This table collects calculated minimum direct gaps for 13 crystals that contain oxygen, obtained with HSEsol in VASP 6.6.1. Before these calculations, all structures had been relaxed with PBE. Values of mean atomic mass follow from each formula and are not outputs of the calculations.

```
crystal     structure  minimum direct gap (eV)  mean atomic mass (u)
HfSi3O8            P2                      6.6                 32.56
ZrO2         P4_2/nmc                      5.7                 41.07
ZrO2           Pca2_1                      5.6                 41.07
Ba2SrHf3O9     P4/mmm                      5.3                 69.45
ZrO2           rutile                      5.1                 41.07
TiZnO3            R-3                      4.7                 32.25
In2Si2O7         C2/m                      4.4                 36.16
Ti3CO8           P3m1                      4.2                 23.63
Ti3Bi4O12        C2/m                      3.8                 61.66
ScNbO4          P-4m2                      3.4                 33.64
TiO2         P4_2/mnm                      3.3                 26.62
TiGe2SnO6        Pmm2                      3.0                 40.78
Bi2SeO2        I4/mmm                      2.0                105.79
```

Across the table, knowing the mean atomic mass of a crystal says little about its minimum direct gap. The minimum direct gap ranges from 2.0 eV for Bi2SeO2 to 6.6 eV for HfSi3O8.